Crystals of space group Pmm2: band gaps

Calculated values of band gaps for 11 crystals of space group Pmm2 follow. Method: PBE+D3(BJ). Program: Quantum ESPRESSO. Mean atomic mass is taken from the formula, not from the calculations.

```
crystal      band gap (eV)  mean atomic mass (u)
Al2GaBN4             1.984                  23.8
Al2Ga3B3N8           1.901                  25.5
CdHg3I8              1.194                 144.1
SrCdAsI              0.908                 100.5
CdGeCl2O2            0.836                  48.0
MgSn5O6              0.185                  59.5
B4AsN3               0.000                  20.0
Ga2B2AsN3            0.000                  34.8
B3SbN4               0.000                  26.3
GaB3SbN3             0.000                  33.2
AlGaB2As2N2          0.000                  37.0
```

No clear relation between the band gap and the mean atomic mass is seen in this table. The mean band gap is 1.295 eV among the 3 crystals that contain aluminium and 0.390 eV among the others.